# Crystals of space group Pm: density, formation energy and volume per atom

The table gives calculated values of the density, formation energy and volume per atom for 10 crystals of space group Pm. The calculations were done in UPET with PET-OMAD-S.

| crystal | density (g/cm³) | formation energy (eV/atom) | volume per atom (Å³) |
|---|---|---|---|
| Al6GaBN8 | 3.679 | -1.246 | 10.0 |
| Al6GaInN8 | 4.263 | -1.161 | 11.2 |
| WSiGe | 11.137 | -0.216 | 14.1 |
| SiPb2N4 | 8.240 | 0.448 | 14.4 |
| AlGa4In3P8 | 4.221 | -0.318 | 22.1 |
| Al2Ga6Sb2AsP5 | 4.384 | -0.308 | 22.4 |
| MgZn2CdSe4 | 4.903 | -0.759 | 24.7 |
| ZnGeTe3 | 6.264 | -0.073 | 27.6 |
| BaCaSb4 | 5.976 | -0.698 | 30.8 |
| ZnCd4HgTe6 | 6.174 | -0.335 | 33.2 |

On the whole, the formation energy tends to be higher where the density is higher. MgZn2CdSe4 departs from this tendency: its density is higher than that of AlGa4In3P8 (4.903 g/cm³ against 4.221 g/cm³), yet its formation energy is lower (-0.759 eV/atom against -0.318 eV/atom). The formation energy of Al6GaInN8 is -1.161 eV/atom and that of AlGa4In3P8 is -0.318 eV/atom, a clear difference, even though their density is nearly the same (4.263 g/cm³ and 4.221 g/cm³).

The calculations describe the crystals as they would be, but they do not show whether all of them can be made. Some exist only on paper.